Calculated density of states near the Fermi level and Fermi velocity for crystals that contain platinum

This report covers 7 crystals that contain platinum. Their density of states near the Fermi level and Fermi velocity were obtained from PBE calculations carried out with Elk. The crystal structures were relaxed beforehand with PBEsol, a different method from the one used for these values. The mean atomic mass in the table is not a result of the calculations but follows directly from the formula.

| crystal | mean atomic mass (u) | DOS within 0.2 eV of the Fermi level (states/eV per atom) | mean Fermi velocity (×10⁵ m/s) |
|---|---|---|---|
| Ti2CuPt (P4/mmm) | 88.59 | 1.13 | 2.82 |
| NiPtSi (half-Heusler) | 93.95 | 0.60 | 6.70 |
| LiPt (WC type) | 101.01 | 0.30 | 8.64 |
| NbCuPtRu (P4mm) | 113.15 | 0.33 | 3.49 |
| PtGe (zinc blende) | 133.86 | 0.42 | 9.42 |
| Pt2Si (I4/mmm) | 139.41 | 0.25 | 10.52 |
| Pt3Sn (Cu3Au type) | 175.99 | 0.29 | 3.13 |

Sorted from the highest density of states near the Fermi level to the lowest density of states near the Fermi level, the list starts with Ti2CuPt at 1.13 states/eV per atom and ends with Pt2Si at 0.25 states/eV per atom. If you compare two crystals from the table, the one with the higher mean atomic mass usually has the lower density of states near the Fermi level. The tendency does not hold for PtGe and LiPt. The mean atomic mass of PtGe is higher, 133.86 u compared with 101.01 u, but its density of states near the Fermi level, 0.42 states/eV per atom, is higher than that of LiPt, 0.30 states/eV per atom.